For 10 point defects in crystals that contain silicon, outward shift of the neighbours, gap between filled and empty levels, maximum shift of a host atom and defect formation energy were calculated with PBE, using the unnamed plane-wave code. The results are tabulated below.

\begin{tabular}{lrrrrrr}
\hline
crystal & crystal structure & defect & mean outward shift of neighbours (Å) & gap between filled and empty levels (eV) & max. shift of a host atom (Å) & defect formation energy (eV) \\
\hline
Si3Sn & P-4m2 & Si-on-Sn antisite, +1.6\% biaxial strain in the (001) plane, cell of 32 atoms & -0.180 & 0.396 & 0.18 & 0.29 \\
WMoSi4 & P2 & Mo vacancy (site 2 of 2), cell of 35 atoms & -0.077 & 0.000 & 0.12 & 2.78 \\
SiGe4SnN8 & R3m & Si-on-Ge antisite (6-fold site), cell of 28 atoms & -0.067 & 1.349 & 0.07 & -2.08 \\
Si4SnC5 & I-4m2 & C vacancy (site 3 of 3), cell of 49 atoms & -0.065 & 0.626 & 0.21 & 1.46 \\
SiGe3 & Cm & Si-on-Ge antisite (site 8 of 9), cell of 36 atoms & -0.045 & 0.328 & 0.05 & 0.00 \\
Si7Sn & Pmm2 & Si vacancy (site 3 of 5), cell of 31 atoms & -0.032 & 0.000 & 0.11 & 3.65 \\
ZrSi2N4 & Pm & N vacancy (site 8 of 8), cell of 27 atoms & -0.022 & 0.000 & 0.24 & 3.20 \\
AlCuSiSe4 & I-4 & Cu-on-Si antisite, cell of 35 atoms & 0.067 & 0.000 & 0.08 & 1.97 \\
ZrHfSi2O8 & I-4m2 & Si vacancy (site 1 of 2), cell of 35 atoms & 0.076 & 0.000 & 0.11 & 14.77 \\
Si5GeN8 & Pm & Ge-on-Si antisite (site 2 of 5), cell of 42 atoms & 0.086 & 3.878 & 0.10 & 2.63 \\
\hline
\end{tabular}

The 3 crystals that contain germanium have a mean gap between filled and empty levels of 1.852 eV. The others average 0.146 eV. As a rule, the gap between filled and empty levels is smaller in crystals whose defect formation energy is higher. Compare the Ge-on-Si antisite in Si5GeN8 and the Si-on-Ge antisite in SiGe3: defect formation energy is 2.63 eV and 0.00 eV, gap between filled and empty levels is 3.878 eV and 0.328 eV. So the Ge-on-Si antisite in Si5GeN8 has the higher defect formation energy but the larger gap between filled and empty levels.

The defects are treated as neutral, with energies for atom exchange against the pure elements.